The table lists the bulk modulus, Young's modulus, maximum zone-centre phonon frequency without LO shift and elastic constant C11 of 13 crystals that contain lead, calculated with PET-OMat-S in UPET.

```
crystal             bulk modulus (GPa)  Young's modulus (GPa)  max. phonon at Γ, no LO shift (cm⁻¹)  C11 (GPa)
Na2SnPb (P6_3/mmc)                23.1                  11.04                                 163.3      37.00
Cs2GePbI6 (P4/mmm)                16.9                  20.22                                 110.0      37.40
VPbAsN (P3m1)                     78.7                  27.50                                 553.0     150.17
ZnPbS2 (R-3m)                     63.0                  28.54                                 255.0      76.59
Li4InAgPb2 (R-3m)                 33.8                  38.15                                 302.9      63.18
V6GaPb (Pm-3)                    139.4                  53.12                                 231.4     181.31
Ge13Pb3 (P3m1)                    46.0                  63.62                                 253.1      79.07
Rh4PbAs (R-3m)                   150.4                  76.06                                 279.0     172.88
InCo3PbS2 (R-3m)                  79.9                 119.24                                 397.6     140.45
Si3Pb3N8 (P-6)                    98.4                 131.12                                 866.8     163.58
Fe6Si3SnPb2 (P3m1)               108.8                 138.49                                 417.1     187.13
Sr2HfPbO6 (P4/mmm)               133.2                 186.20                                 728.1     271.31
Si2PbN4 (I-42d)                  173.5                 209.04                                 887.9     277.51
```

There is a general tendency for the Young's modulus to be higher where the maximum zone-centre phonon frequency without LO shift is higher. Compare VPbAsN (maximum zone-centre phonon frequency without LO shift 553.0 cm⁻¹, Young's modulus 27.50 GPa) with Ge13Pb3 (maximum zone-centre phonon frequency without LO shift 253.1 cm⁻¹, Young's modulus 63.62 GPa). The maximum zone-centre phonon frequency without LO shift is higher for VPbAsN, but the Young's modulus is lower, contrary to the tendency. Si2PbN4 has the highest maximum zone-centre phonon frequency without LO shift in the table (887.9 cm⁻¹). The lowest maximum zone-centre phonon frequency without LO shift is found for Cs2GePbI6 (110.0 cm⁻¹).

Whether every crystal listed here can actually be made is not settled by such calculations, and some are known only on paper.